We used MACE with MACE-MPA-0 to calculate the defect formation energy, maximum shift of a host atom and outward shift of the neighbours of 17 gallium vacancies, and the table summarizes what came out.

```
crystal     crystal structure                                                defect  defect formation energy (eV)  max. shift of a host atom (Å)  mean outward shift of neighbours (Å)
Ga2SbP                    R3m   Ga vacancy (next to 1 P and 3 Sb), cell of 31 atoms                          1.33                            0.4                                 −0.35
GaBP2                    P3m1            Ga vacancy (site 2 of 2), cell of 31 atoms                          0.99                            0.4                                 −0.34
Ga6AsP5                  P3m1            Ga vacancy (site 6 of 6), cell of 35 atoms                          2.37                            0.4                                 −0.32
GaInBiAs                  R3m                          Ga vacancy, cell of 27 atoms                          0.53                            0.3                                 −0.31
Ga3Sb2As                 Imm2  Ga vacancy (next to 1 As and 3 Sb), cell of 29 atoms                          1.37                            0.3                                 −0.29
Ga6SbAs5                   Cm            Ga vacancy (site 6 of 6), cell of 23 atoms                          1.92                            0.4                                 −0.26
Al2Ga6AsP7               P3m1            Ga vacancy (site 5 of 6), cell of 47 atoms                          3.18                            0.5                                 −0.20
GaIn2As3                I-4m2                          Ga vacancy, cell of 29 atoms                          1.99                            0.2                                 −0.17
AlGa2AsP2                Imm2            Ga vacancy (next to 4 P), cell of 29 atoms                          3.16                            0.1                                 −0.11
GaIn3P4                   R3m                          Ga vacancy, cell of 31 atoms                          2.83                            0.2                                 −0.09
GaAs                NiAs type                          Ga vacancy, cell of 35 atoms                          1.11                            0.3                                  0.02
GaTe                        –                   Ga vacancy, sheet, cell of 35 atoms                          1.20                            0.8                                  0.12
TaGa2SbO8                Cmmm                          Ga vacancy, cell of 23 atoms                          9.64                            0.4                                  0.13
ScGa2InO6               P-3m1                          Ga vacancy, cell of 29 atoms                          8.72                            0.2                                  0.15
GaInCuO4                  R3m                          Ga vacancy, cell of 27 atoms                          4.71                            0.3                                  0.20
GaN               zinc blende                          Ga vacancy, cell of 31 atoms                          5.30                            0.2                                  0.20
GaInCu2O4               P-3m1                          Ga vacancy, cell of 31 atoms                          5.65                            0.2                                  0.21
```

Across the table, the outward shift of the neighbours ranges from −0.35 Å for the Ga vacancy in Ga2SbP to 0.21 Å for the Ga vacancy in GaInCu2O4. The defect formation energy and the outward shift of the neighbours broadly rise together: a higher defect formation energy usually comes with a larger outward shift of the neighbours.

A counterexample is the Ga vacancy in Ga6AsP5, whose defect formation energy (2.37 eV) is higher than that of the Ga vacancy in GaAs (1.11 eV) but whose outward shift of the neighbours (−0.32 Å) is smaller than the value for the Ga vacancy in GaAs (0.02 Å). The mean outward shift of the neighbours is 0.17 Å among the 4 crystals that contain oxygen and −0.16 Å among those that do not. Defect energies are given for neutral defects, with the pure elements as the source and sink of atoms.